# Calculated densities of states near the Fermi level of crystals that contain nickel

The densities of states near the Fermi level reported here for 13 crystals that contain nickel are calculated values. They were obtained with VASP 6.6.1, using rev-vdW-DF2. The structures used here were obtained from a previous relaxation with PBEsol. The mean atomic mass depends only on the chemical formula and is therefore not a result of the calculations.

| crystal | structure | mean atomic mass (u) | DOS within 0.2 eV of the Fermi level (states/eV per atom) |
|---|---|---|---|
| ZrNi4Sn | F-43m | 74 | 1.01 |
| NiRuGe | P6_3/mmc | 77 | 0.82 |
| Ta3Al4Ni2 | C222 | 85 | 0.81 |
| ScHfNi4 | F-43m | 76 | 0.67 |
| NiPdGe | P6_3/mmc | 79 | 0.60 |
| NiIrGe | P6_3/mmc | 108 | 0.56 |
| Al4Ni3 | C2/m | 41 | 0.49 |
| LuNi2B2C | I4/mmm | 54 | 0.49 |
| Ni3Cu3Sn2 | R3m | 76 | 0.45 |
| AlNi3C | Pm-3m | 43 | 0.41 |
| Ni2SiGe | Pmc2_1 | 55 | 0.26 |
| Co2NiSi6 | P-3m1 | 38 | 0.23 |
| CoNiSi4 | R-3m | 38 | 0.18 |

With 1.01 states/eV per atom, ZrNi4Sn has the highest density of states near the Fermi level of all crystals in the table, whereas the density of states near the Fermi level of CoNiSi4 is lowest, at 0.18 states/eV per atom. The mean atomic masses and densities of states near the Fermi level in the table are broadly correlated: crystals with a higher mean atomic mass mostly show a higher density of states near the Fermi level. One deviation from the trend is found when NiIrGe is compared with ZrNi4Sn: with a higher mean atomic mass (108 u against 74 u), NiIrGe nevertheless has a density of states near the Fermi level that is lower (0.56 states/eV per atom against 1.01 states/eV per atom). A mean density of states near the Fermi level of 0.22 states/eV per atom is obtained for the 3 crystals that contain silicon, compared with 0.63 states/eV per atom for the rest.